For 8 crystals of space group I4/mcm that contain bromine, we calculated the lattice parameter a and minimum direct gap with r2SCAN, running VASP 6.6.1. Here is what came out.

| crystal | a (Å) | minimum direct gap (eV) |
|---|---|---|
| Cs3MgBr5 | 9.654 | 4.590 |
| Cs3ZnBr5 | 9.679 | 4.387 |
| Cs3CdBr5 | 9.635 | 3.659 |
| KPb2Br5 | 8.435 | 3.488 |
| KSn2Br5 | 8.407 | 2.818 |
| KGe2Br5 | 8.344 | 2.451 |
| TlPbBr3 | 8.020 | 2.350 |
| CsPbBr3 | 8.207 | 2.183 |

At the top end of the lattice parameter a column is Cs3ZnBr5 (9.679 Å), and at the bottom end is TlPbBr3 (8.020 Å). On the whole, the lattice parameter a follows the minimum direct gap upward, although some crystals may not fit the trend. A case that breaks the pattern is Cs3MgBr5 next to Cs3ZnBr5. Its minimum direct gap is larger, 4.590 eV compared with 4.387 eV, and still its lattice parameter a is smaller, 9.654 Å compared with 9.679 Å. The lattice parameter a grows steadily along KGe2Br5 8.344 Å, KSn2Br5 8.407 Å, KPb2Br5 8.435 Å, where only one element moves down its group. The 4 crystals that contain caesium have a mean lattice parameter a of 9.294 Å, compared with 8.302 Å for the rest.